# Calculated distance to the site's neighbours and change in volume per atom for point defects in crystals that contain antimony

This entry recorded the distance to the site's neighbours and change in volume per atom of 12 point defects in crystals that contain antimony. All values were calculated at the PBEsol level with VASP.

| crystal | crystal structure | defect | mean distance to neighbours (Å) | change in volume (%) |
|---|---|---|---|---|
| K2Mg2SbAs | C2/c | Se-doped, cell of 24 atoms | 2.770 | 1.479 |
| Ga2SbAs | P3m1 | Se-doped, cell of 36 atoms | 2.611 | 0.869 |
| SrAg4BiSb | R3m | Cd-doped, cell of 28 atoms | 3.146 | 0.585 |
| AlGaSbP | P3m1 | 25% Cd | 2.646 | 0.476 |
| Hf4CoIr3Sb4 | P-43m | Sn-doped, cell of 24 atoms | 2.939 | 0.235 |
| Al4SbAs3 | Cm | Si-doped, +1.2% biaxial strain in the (10-10) plane, cell of 32 atoms | 2.516 | −0.233 |
| Ga3Sb2As | P3m1 | Se-doped, cell of 24 atoms | 2.590 | −0.436 |
| MgAuSb | I-4m2 | 12.5% Sn, −2% biaxial strain in the (001) plane | 2.749 | −0.615 |
| SrCuSb | P6_3/mmc | Ge-doped, cell of 24 atoms | 2.427 | −1.021 |
| Ca3SbN | Pm-3m | S-doped, cell of 35 atoms | 3.394 | −1.199 |
| AlIn2Sb3 | I-4m2 | 25% Ge | 2.728 | −1.269 |
| Ga3In2Sb2As3 | R3m | Ge-doped, cell of 30 atoms | 2.544 | −1.558 |

The distance to the site's neighbours of a crystal here gave no useful indication of its change in volume per atom. With a distance to the site's neighbours of 2.516 Å, Si-doped Al4SbAs3 was close to Ge-doped Ga3In2Sb2As3 (2.544 Å), but its change in volume per atom of −0.233 % differed clearly from the −1.558 % of Ge-doped Ga3In2Sb2As3. S-doped Ca3SbN showed the largest distance to the site's neighbours in the table (3.394 Å), while the smallest distance to the site's neighbours, 2.427 Å, was found for Ge-doped SrCuSb.